# Calculated surface energy and minimum direct gap of films with (100) faces

Calculated values of surface energy and minimum direct gap are given below for 9 films with (100) faces. All were obtained with PBE in SIESTA.

| crystal | crystal structure | film | surface energy (J/m²) | minimum direct gap (eV) |
|---|---|---|---|---|
| MgZn2O3(100) | C2 | 4.8 Å | 1.3 | 2.0 |
| ZrGeO4(100) | Cmmm | 6.6 Å | 0.5 | 1.5 |
| MgZnO2(100) | Ama2 | 14.8 Å | 1.4 | 1.9 |
| Na5Br4Cl(100) | I4/mmm | 8.4 Å | 0.3 | 3.8 |
| Al2GaAs3(100) | I-4m2 | 4.0 Å | 0.6 | 1.9 |
| YSc2InN4(100) | I-4m2 | 11.7 Å | 1.0 | 0.9 |
| CsAuBr3(100) | I4/mmm | 15.9 Å | 0.1 | 1.0 |
| CsNa2BO3(100) | Pmmn | 11.7 Å | 0.7 | 2.4 |
| HfWO4(100) | Pmn2_1 | 6.1 Å | 1.0 | 0.3 |

The surface energy and the minimum direct gap do not appear to be related in any clear way here. For Na5Br4Cl(100), a minimum direct gap of 3.8 eV is obtained, the largest in the table. The smallest, 0.3 eV, is obtained for HfWO4(100).